# The work function and density of states near the Fermi level of films with (010) faces from calculations

This table gives calculated work function and density of states near the Fermi level for 11 films with (010) faces. All values come from r2SCAN+rVV10 calculations that we run in VASP. The calculations use crystal structures that we relax beforehand with PBE.

| crystal | crystal structure | film | work function (eV) | DOS within 0.2 eV of the Fermi level (states/eV per atom) |
|---|---|---|---|---|
| WMo(010) | Cmmm | 4.5 Å | 4.57 | 0.9 |
| AlMo3(010) | Immm | 6.6 Å | 4.93 | 0.8 |
| TiAlAs(010) | Fdd2 | 6.7 Å | 3.99 | 0.8 |
| Fe3Co2Ni(010) | Cmmm | 17.5 Å | 4.85 | 0.7 |
| W3Si5Ge(010) | Fmm2 | 6.9 Å | 4.41 | 0.6 |
| TiTa4WC6(010) | C2/m | 4.7 Å | 4.24 | 0.6 |
| TiIrSi2(010) | Pmc2_1 | 14.0 Å | 4.79 | 0.6 |
| Ba2PdO3(010) | Immm | 6.2 Å | 3.35 | 0.6 |
| CuSe2(010) | Pnnm | 15.6 Å | 5.26 | 0.5 |
| ZrTi5N6(010) | C2/m | 4.6 Å | 3.35 | 0.5 |
| NbWSi4(010) | Cmmm | 8.0 Å | 4.44 | 0.4 |

In this table, the work function and the density of states near the Fermi level show no clear relation.